## Calculated band gaps, crystals that contain nitrogen

For 9 crystals that contain nitrogen, the band gaps were calculated with HSE06 using the unnamed plane-wave code. The results are tabulated below. Geometry: relaxed with r2SCAN prior to the calculations recorded here. The mean atomic mass was added from the formula and did not come from the calculations.

```
crystal     structure  mean atomic mass (u)  band gap (eV)
Y3ZrN4           Cmmm                 51.75           0.00
ZrHf2TiN2        Amm2                 87.35           0.00
TaW2CN2          Amm2                 98.11           0.00
YN           P6_3/mmc                 51.46           1.69
TaZn2N3          C2/m                 58.96           2.08
Zr3Ge3N8         R-3m                 43.12           2.29
SiGe3Sn2N8         Pm                 42.53           2.81
Si2SnN4            Pm                 32.99           3.54
SiGe3N4O2          P1                 33.40           4.95
```

The mean band gap was 3.77 eV among the 3 crystals that contain silicon and 1.01 eV among the rest. A higher mean atomic mass tended to go with a smaller band gap in this table. TaZn2N3 and Y3ZrN4 were one exception. Although TaZn2N3 had the higher mean atomic mass (58.96 u, against 51.75 u for Y3ZrN4), its band gap of 2.08 eV was larger than the 0.00 eV of Y3ZrN4.